The table below summarises the surface energy and ionisation energy of 14 films with (110) faces. All values were obtained from PBE calculations performed in VASP.

| crystal | crystal structure | film | surface energy (J/m²) | ionisation energy (eV) |
|---|---|---|---|---|
| Cs2HgO2(110) | I4/mmm | 6.4 Å | 0.092 | 3.5 |
| KAg3Se2(110) | C2/m | 8.5 Å | 0.130 | 5.0 |
| ZnBeSe2(110) | I-42d | 3.9 Å | 0.284 | 6.1 |
| Ga2AsP(110) | Pmc2_1 | 3.4 Å | 0.428 | 5.4 |
| Na4H3F(110) | P4/mmm | 4.8 Å | 0.210 | 4.3 |
| Al3PN2(110) | Cmc2_1 | 10.1 Å | 1.213 | 5.6 |
| ZnO(110) | rock salt | 6.1 Å | 1.292 | 5.2 |
| ScN(110) | rock salt | 6.4 Å | 2.477 | 3.5 |
| SnS(110) | rock salt | 12.2 Å | 0.124 | 4.5 |
| RbKCl2(110) | P4/mmm | 19.7 Å | 0.105 | 6.1 |
| LiCuH2(110) | I-42d | 7.5 Å | 0.557 | 4.2 |
| HfGeTe4(110) | Cmc2_1 | 3.8 Å | 0.295 | 5.0 |
| Ba2S3(110) | I4_1md | 8.6 Å | 0.376 | 4.1 |
| LiAgF2(110) | I-42d | 3.7 Å | 0.182 | 6.4 |

No clear relationship between the ionisation energy and the surface energy emerges from this table. Across the table, the surface energy spans from 0.092 J/m² in Cs2HgO2(110) up to 2.477 J/m² in ScN(110).